Overview of point defects in crystals that contain tin with calculated distance to the site's neighbours and maximum gap near the Fermi level

The values in this table come from PBEsol calculations in GPAW and cover the distance to the site's neighbours and maximum gap near the Fermi level of 11 point defects in crystals that contain tin.

| crystal | crystal structure | defect | mean distance to neighbours (Å) | max. gap near the Fermi level (eV) |
|---|---|---|---|---|
| PtSnS | P2_13 | 25% I | 2.7288 | 0.28 |
| TiSn3S8 | R-3m | 6.25% I | 2.9786 | 0.31 |
| Sn3Se2S4 | – | 16.7% P, sheet | 2.6091 | 0.64 |
| GeSnO4 | P-42_1m | 12.5% V | 1.9443 | 0.81 |
| SrSnO3 | Imma | 16.7% Cl | 2.6734 | 0.81 |
| SnS2 | Fd-3m | 12.5% Al | 2.4408 | 0.83 |
| SnSeS | – | 8.33% Cl, sheet | 2.7920 | 0.86 |
| MgZnSnO4 | Imma | Ta-doped, cell of 28 atoms | 1.8694 | 0.93 |
| SnSiO4 | Cmmm | 12.5% F, +1% biaxial strain in the (001) plane | 1.9800 | 1.34 |
| ZnSnO3 | R3c | Al-doped, cell of 40 atoms | 1.9654 | 1.52 |
| Si2Ge3SnN8 | Pm | 11.1% Al | 1.8898 | 2.23 |

The distance to the site's neighbours ranges from 1.8694 Å for Ta-doped MgZnSnO4 to 2.9786 Å for TiSn3S8 with 6.25% I. A larger maximum gap near the Fermi level tends to go with a smaller distance to the site's neighbours in this table. Counter to this tendency, the distance to the site's neighbours of SnSeS with 8.33% Cl (2.7920 Å) is larger than that of Sn3Se2S4 with 16.7% P (2.6091 Å), even though the maximum gap near the Fermi level of SnSeS with 8.33% Cl is larger (0.86 eV vs 0.64 eV). Likewise, SnSiO4 with 12.5% F reaches a larger maximum gap near the Fermi level than GeSnO4 with 12.5% V, 1.34 eV compared with 0.81 eV, while its distance to the site's neighbours is larger, with 1.9800 Å for SnSiO4 with 12.5% F and 1.9443 Å for GeSnO4 with 12.5% V. Among the 5 crystals that contain sulfur, the mean distance to the site's neighbours is 2.7099 Å, against 2.0537 Å for all other entries.